The table lists the density of states near the Fermi level and Fermi velocity of 8 crystals that contain lanthanum, calculated with SCAN in VASP 6.6.1. All structures used here had previously been relaxed with PBEsol. The mean atomic mass comes from the formula, not from the calculations.

\begin{tabular}{lrrr}
\hline
crystal & mean atomic mass (u) & DOS within 0.2 eV of the Fermi level (states/eV per atom) & mean Fermi velocity (×10⁵ m/s) \\
\hline
LaTl3 (Cu3Au type) & 188.0 & 0.523 & 6.33 \\
LaPt2Si (R-3m) & 139.3 & 0.428 & 6.40 \\
LaZn2 (P6/mmm) & 89.9 & 0.775 & 4.25 \\
LaHfN2 (P4/mmm) & 86.4 & 0.238 & 8.21 \\
LaMnZn2 (P4/mmm) & 81.2 & 0.669 & 4.21 \\
LaCu2Si (R-3m) & 73.5 & 0.547 & 4.99 \\
LaCo2Si (R-3m) & 71.2 & 0.742 & 2.77 \\
LaNi2Si (R-3m) & 71.1 & 0.582 & 4.74 \\
\hline
\end{tabular}

A higher Fermi velocity mostly goes with a lower density of states near the Fermi level. An exception is LaZn2: its Fermi velocity is higher than that of LaMnZn2 (4.25 ×10⁵ m/s against 4.21 ×10⁵ m/s), yet its density of states near the Fermi level is higher (0.775 states/eV per atom against 0.669 states/eV per atom). The Fermi velocity ranges from 2.77 ×10⁵ m/s for LaCo2Si to 8.21 ×10⁵ m/s for LaHfN2.